The table gives the Poisson's ratio, refractive index and effective electron mass calculated for 9 crystals that contain silicon. The calculations were performed with VASP at the PBE level.

| crystal | Poisson's ratio | long-wavelength refractive index | electron mass (mₑ) |
|---|---|---|---|
| SnSiO4 (Cmmm) | 0.27 | 2.04 | 0.3 |
| ZnSiO3 (R32) | 0.33 | 1.98 | 0.3 |
| HfSi2GeO8 (Pmmm) | 0.26 | 2.06 | 0.4 |
| SiO2 (P4_2/mnm) | 0.20 | 1.86 | 0.4 |
| ScInSiGeO7 (P1) | 0.33 | 1.92 | 0.4 |
| Si2CO6 (C2) | 0.18 | 1.66 | 0.5 |
| SnSiO4 (C222_1) | 0.05 | 1.65 | 0.6 |
| Zr2SiSnO8 (I-4m2) | 0.35 | 2.13 | 0.7 |
| ZrSiN2O (Cc) | 0.33 | 2.09 | 2.3 |

In most cases, the Poisson's ratio is higher where the refractive index is higher. An exception is found for HfSi2GeO8 and ScInSiGeO7. The refractive index of HfSi2GeO8 is higher (2.06 against 1.92), yet its Poisson's ratio is lower (0.26 against 0.33). Nearly the same refractive index is calculated for Si2CO6 (1.66) and SnSiO4 (C222_1) (1.65), while the values of the Poisson's ratio, 0.18 and 0.05, are clearly different. Of all entries, Zr2SiSnO8 shows the highest Poisson's ratio (0.35) and SnSiO4 (C222_1) the lowest (0.05).